Maximum atomic spin moment and density of states near the Fermi level for a set of crystals that contain copper

Using CP2K at the PBE level, we obtained the maximum atomic spin moment and density of states near the Fermi level of 6 crystals that contain copper, as listed below. Each structure had been relaxed with LDA before the present calculations. Unlike the other columns, the mean atomic mass is obtained from the formula rather than from the calculations.

```json
[
  {"crystal": "Mn6ZnCuN2 (P4/mmm)", "max. spin moment of an atom (μB)": 1.9, "mean atomic mass (u)": 48.66, "DOS within 0.2 eV of the Fermi level (states/eV per atom)": 0.9},
  {"crystal": "RbYCuN2 (P-4m2)", "max. spin moment of an atom (μB)": 0.3, "mean atomic mass (u)": 53.19, "DOS within 0.2 eV of the Fermi level (states/eV per atom)": 0.2},
  {"crystal": "RbInCuN2 (P-4m2)", "max. spin moment of an atom (μB)": 0.4, "mean atomic mass (u)": 58.37, "DOS within 0.2 eV of the Fermi level (states/eV per atom)": 0.2},
  {"crystal": "Fe2CoCu (Pmmm)", "max. spin moment of an atom (μB)": 2.5, "mean atomic mass (u)": 58.54, "DOS within 0.2 eV of the Fermi level (states/eV per atom)": 0.8},
  {"crystal": "MnNi2Cu (Cmmm)", "max. spin moment of an atom (μB)": 2.9, "mean atomic mass (u)": 58.97, "DOS within 0.2 eV of the Fermi level (states/eV per atom)": 0.9},
  {"crystal": "CrCuSe2 (R3m)", "max. spin moment of an atom (μB)": 3.2, "mean atomic mass (u)": 68.37, "DOS within 0.2 eV of the Fermi level (states/eV per atom)": 0.1}
]
```

At 3.2 μB, the maximum atomic spin moment of CrCuSe2 is the largest in the table. That of RbYCuN2, 0.3 μB, is the smallest. Crystals with a larger maximum atomic spin moment tend to have a higher mean atomic mass as well. For Mn6ZnCuN2 and RbYCuN2, the trend does not hold: the maximum atomic spin moment is 1.9 μB for Mn6ZnCuN2 and 0.3 μB for RbYCuN2, whereas the mean atomic mass is 48.66 u and 53.19 u, respectively, so the mean atomic mass of Mn6ZnCuN2 is lower. Of the crystals in the table, 3 contain nitrogen. Their mean maximum atomic spin moment is 0.9 μB, whereas that of the others is 2.9 μB.

Not all of these crystals are necessarily accessible, since calculations of this kind do not address whether they can be made, and some exist only on paper.